We ran r2SCAN calculations in VASP on 7 point defects in crystals that contain silicon and collected their distance to the site's neighbours and change in volume per atom in the table below.

| crystal | crystal structure | defect | mean distance to neighbours (Å) | change in volume (%) |
|---|---|---|---|---|
| Si2C3 | R-3m | 16.7% B | 1.9606 | 3.860 |
| HfSiC2 | P-4m2 | B-doped, cell of 32 atoms | 2.1532 | 0.937 |
| Si3Ge | P-6m2 | 16.7% P | 2.3527 | -0.488 |
| FeSi | P2_13 | 25% Co | 2.5267 | 1.102 |
| TiNbPd2Si2 | Pmn2_1 | 25% As | 2.6277 | 1.582 |
| NbSi2 | P6_222 | 16.7% Sc | 2.7297 | 1.743 |
| SrSi2 | I4_1/amd | La-doped, cell of 30 atoms | 3.2776 | -0.364 |

The largest distance to the site's neighbours belongs to La-doped SrSi2, with 3.2776 Å, and the smallest distance to the site's neighbours to Si2C3 with 16.7% B, with 1.9606 Å. Do not look for a trend between the change in volume per atom and the distance to the site's neighbours here, because the table does not show one.